A look at band gap, volume per atom and Young's modulus in crystals of two elements

The table below gathers 7 crystals of two elements and gives their band gap, volume per atom and Young's modulus, all calculated with r2SCAN+rVV10 in VASP 6.6.1.

<table>
<tr><th>crystal</th><th>band gap (eV)</th><th>volume per atom (Å³)</th><th>Young's modulus (GPa)</th></tr>
<tr><td>TlI (Cmcm)</td><td>2.408</td><td>38.51</td><td>21.5</td></tr>
<tr><td>HgPd3 (Cu3Au type)</td><td>0.000</td><td>16.02</td><td>102.3</td></tr>
<tr><td>CuPd (CsCl type)</td><td>0.000</td><td>13.13</td><td>147.7</td></tr>
<tr><td>EuTe (rock salt)</td><td>0.000</td><td>34.23</td><td>61.4</td></tr>
<tr><td>HfIr3 (Cu3Au type)</td><td>0.000</td><td>15.23</td><td>440.4</td></tr>
<tr><td>TiS2 (P6_3mc)</td><td>0.250</td><td>19.61</td><td>64.2</td></tr>
<tr><td>ZrO2 (fluorite)</td><td>3.874</td><td>10.94</td><td>305.0</td></tr>
</table>

Of all the crystals listed, HfIr3 has the highest Young's modulus, namely 440.4 GPa, and TlI the lowest, namely 21.5 GPa. There is a general trend linking the two properties. Crystals whose Young's modulus is higher mostly have a volume per atom that is smaller. The comparison between HfIr3 and CuPd breaks the pattern. The Young's modulus is 440.4 GPa for HfIr3 and 147.7 GPa for CuPd, but the volume per atom of HfIr3, 15.23 Å³, is larger than the 13.13 Å³ found for CuPd.